Calculated effective electron mass and minimum direct gap of crystals of space group P-3m1

For 6 crystals of space group P-3m1, the effective electron mass and minimum direct gap given below were calculated with AM05 in SIESTA. The crystal structures had been relaxed beforehand with r2SCAN. Unlike the other columns, the mean atomic mass comes from the formula, not from the calculations.

```
crystal,electron mass (mₑ),mean atomic mass (u),minimum direct gap (eV)
BaHfN2O8,0.68,39,3.02
BaHfP2O8,0.67,42,4.40
BaHfAs2O8,0.50,49,3.93
BaHfSb2O8,0.43,57,2.66
Ba3SeS2,0.40,93,2.46
Ca3SeS2,0.39,44,2.92
```

Ordered by effective electron mass, the crystals fall roughly into the same order of minimum direct gap. BaHfN2O8 is an exception: its effective electron mass is larger than that of BaHfP2O8 (0.68 mₑ against 0.67 mₑ), yet its minimum direct gap is smaller (3.02 eV against 4.40 eV). The effective electron mass ranges from 0.39 mₑ for Ca3SeS2 to 0.68 mₑ for BaHfN2O8. The crystals BaHfN2O8 0.68 mₑ, BaHfP2O8 0.67 mₑ, BaHfAs2O8 0.50 mₑ, BaHfSb2O8 0.43 mₑ differ only in one element, taken from successive rows of the same group, and their effective electron mass decreases throughout. BaHfN2O8 and BaHfP2O8 have nearly the same effective electron mass, 0.68 mₑ and 0.67 mₑ, but clearly different values of minimum direct gap, 3.02 eV and 4.40 eV.